# Crystals that contain titanium: maximum zone-centre phonon frequency without LO shift and density of states near the Fermi level

This update covers 9 crystals that contain titanium, with the maximum zone-centre phonon frequency without LO shift and density of states near the Fermi level of each calculated with PBEsol in Quantum ESPRESSO 7.5.

```
crystal             max. phonon at Γ, no LO shift (cm⁻¹)  DOS within 0.2 eV of the Fermi level (states/eV per atom)
Hf2TiN3 (P-3m1)                                   551.66                                                       0.34
TiSi2C3 (P3m1)                                    818.99                                                       0.34
ZrTi2N3 (I4/mmm)                                  600.03                                                       0.38
TiVCN (P4/mmm)                                    656.77                                                       0.50
Ti2NiMo (Heusler)                                 269.48                                                       0.53
NaTiO3 (P4mm)                                     772.29                                                       0.58
TiGaRu2 (P4/mmm)                                  269.73                                                       0.61
Ti3In (Cu3Au type)                                246.01                                                       1.05
Ti2CuAg (P4/mmm)                                  233.81                                                       1.25
```

The mean density of states near the Fermi level is 0.41 states/eV per atom among the 3 crystals that contain nitrogen and 0.73 states/eV per atom among those that don't. On the whole, the density of states near the Fermi level goes down as the maximum zone-centre phonon frequency without LO shift goes up, although some crystals may not fit the trend. NaTiO3 and Hf2TiN3 go against this. The maximum zone-centre phonon frequency without LO shift of NaTiO3 is higher (772.29 cm⁻¹ versus 551.66 cm⁻¹), but its density of states near the Fermi level, 0.58 states/eV per atom, is higher than the 0.34 states/eV per atom of Hf2TiN3.